The volume per atom, Young's modulus, transverse speed of sound and Poisson's ratio below were calculated for 9 crystals of space group P1 with MACE-MPA-0, using MACE.

| crystal | volume per atom (Å³) | Young's modulus (GPa) | transverse speed of sound (km/s) | Poisson's ratio |
|---|---|---|---|---|
| Li4Ge3SnN4O4 | 11.93 | 126 | 3.49 | 0.224 |
| Na8TeSeO10 | 12.67 | 85 | 3.10 | 0.227 |
| Na2Ga2Si3GeO12 | 11.18 | 149 | 3.85 | 0.266 |
| Ba4Si3GeO12 | 17.06 | 71 | 2.52 | 0.274 |
| Ba4SiGe3O12 | 17.55 | 64 | 2.31 | 0.281 |
| KNaLi6Pb2O8 | 12.58 | 75 | 2.47 | 0.292 |
| Co2Ni2SiGe3 | 13.11 | 177 | 2.98 | 0.304 |
| ScAlGa2O6 | 11.17 | 155 | 3.59 | 0.318 |
| MgZn3Cd2O6 | 13.78 | 83 | 2.37 | 0.368 |

The volume per atom is mostly smaller where the transverse speed of sound is higher. Against this tendency, the transverse speed of sound of Co2Ni2SiGe3 exceeds that of KNaLi6Pb2O8 (2.98 km/s against 2.47 km/s), while its volume per atom is larger: 13.11 Å³ against 12.58 Å³. The largest volume per atom belongs to Ba4SiGe3O12 (17.55 Å³), the smallest to ScAlGa2O6 (11.17 Å³).